Computed volume per atom, formation energy and density of selected crystals that contain oxygen

For 14 crystals that contain oxygen, the table lists volume per atom, formation energy and density as calculated at the SevenNet-0+D3(BJ) level in SevenNet 0.13.0.

| crystal | structure | volume per atom (Å³) | formation energy (eV/atom) | density (g/cm³) |
|---|---|---|---|---|
| NaAsH4O5 | P2_1/m | 10.364 | -1.340 | 2.650 |
| CO2 | Pbcn | 14.744 | -1.348 | 1.652 |
| BaTeO3 | P2_1/m | 18.832 | -2.060 | 5.518 |
| MgZnO2 | I4_1/amd | 9.622 | -2.141 | 5.250 |
| Li6PBrO5 | F-43m | 10.832 | -2.281 | 2.742 |
| Sr2NbBiO6 | Amm2 | 23.322 | -2.389 | 4.081 |
| Ti2SiSnO8 | I-4m2 | 10.941 | -2.436 | 4.686 |
| ZrTiPb2O6 | P4/mbm | 13.273 | -2.441 | 8.126 |
| Si3GeO8 | P2 | 8.082 | -2.452 | 4.878 |
| Nb2O5 | P2/m | 14.264 | -2.518 | 4.421 |
| Na2Si2O5 | Ccc2 | 13.793 | -2.590 | 2.436 |
| ScTaO4 | P2/c | 11.780 | -3.288 | 6.811 |
| Sr2HfTiO6 | Amm2 | 13.165 | -3.371 | 6.276 |
| LaY3Al4O12 | Im-3m | 10.255 | -3.374 | 5.712 |

The volume per atom is largest for Sr2NbBiO6 and smallest for Si3GeO8. The volume per atom and the density do not follow each other in any clear way here. All densities here are the mean atomic mass in u divided by the volume per atom in Å³, multiplied by 1.6605 to obtain g/cm³.